# Survey of effective electron mass and band gap in crystals that contain sulfur

Using VASP with PBE+D4, we computed the effective electron mass and band gap for a set of 6 crystals that contain sulfur, listed in the table that follows. Before these calculations, all structures had been relaxed with PBE. The mean atomic mass listed for each crystal is fixed by its formula and is not an outcome of the calculations.

| crystal | structure | electron mass (mₑ) | band gap (eV) | mean atomic mass (u) |
|---|---|---|---|---|
| Cd8Te6SeS | Pmm2 | 0.055 | 0.46 | 111.0 |
| GaTlTeS | Pm | 0.217 | 0.31 | 108.4 |
| Zn2CdHgS4 | P3m1 | 0.102 | 0.65 | 71.5 |
| MgCdSeS | P3m1 | 0.156 | 1.20 | 61.9 |
| MgZn2Cd3S6 | P3m1 | 0.164 | 1.37 | 57.1 |
| LiAlS2 | R3m | 0.272 | 1.52 | 24.5 |

On the whole, the band gap and the mean atomic mass run against each other: where the band gap is larger, the mean atomic mass tends to be lower. An exception to this trend shows up with Cd8Te6SeS and GaTlTeS. Although Cd8Te6SeS has the larger band gap of the two (0.46 eV against 0.31 eV), its mean atomic mass is higher, at 111.0 u against 108.4 u. At the top of the range, the band gap of LiAlS2 is largest, at 1.52 eV. At the bottom sits GaTlTeS, with 0.31 eV.